# Screening of point defects in crystals that contain calcium by distance to the site's neighbours, change in volume per atom and density of states near the Fermi level

The table below lists the distance to the site's neighbours, change in volume per atom and density of states near the Fermi level of 9 point defects in crystals that contain calcium, all calculated with PBE in the unnamed code.

```
crystal     crystal structure                      defect  mean distance to neighbours (Å)  change in volume (%)  DOS within 0.4 eV of the Fermi level (states/eV per atom)
CaIrSi3                  I4mm  In-doped, cell of 25 atoms                            2.785                  2.84                                                        0.3
SrCa2Cu3O6               Cmmm   N-doped, cell of 24 atoms                            1.873                  0.59                                                        0.3
BaCaSb4                    Pm  Bi-doped, cell of 24 atoms                            3.063                  0.58                                                        0.3
CaSi2                    R-3m  La-doped, cell of 24 atoms                            3.111                  0.43                                                        0.2
CaMgHf2P4              P4/mmm  Au-doped, cell of 64 atoms                            2.557                  0.08                                                        0.2
BaCaCd4Sb4               P2/m                    12.5% Ga                            3.111                 -0.28                                                        0.2
CaTl                CsCl type                    3.12% Hf                            3.195                 -0.90                                                        0.5
Ca3TiBi2C               P-6m2   S-doped, cell of 28 atoms                            3.367                 -1.53                                                        0.7
SrCa5                    C2/m  Hf-doped, cell of 36 atoms                            3.733                 -3.07                                                        1.3
```

On the whole, the distance to the site's neighbours and the change in volume per atom run against each other: where the distance to the site's neighbours is larger, the change in volume per atom tends to be smaller. Compare Bi-doped BaCaSb4 with Au-doped CaMgHf2P4: the distance to the site's neighbours is larger for Bi-doped BaCaSb4 (3.063 Å against 2.557 Å), while the change in volume per atom is larger (0.58 % against 0.08 %).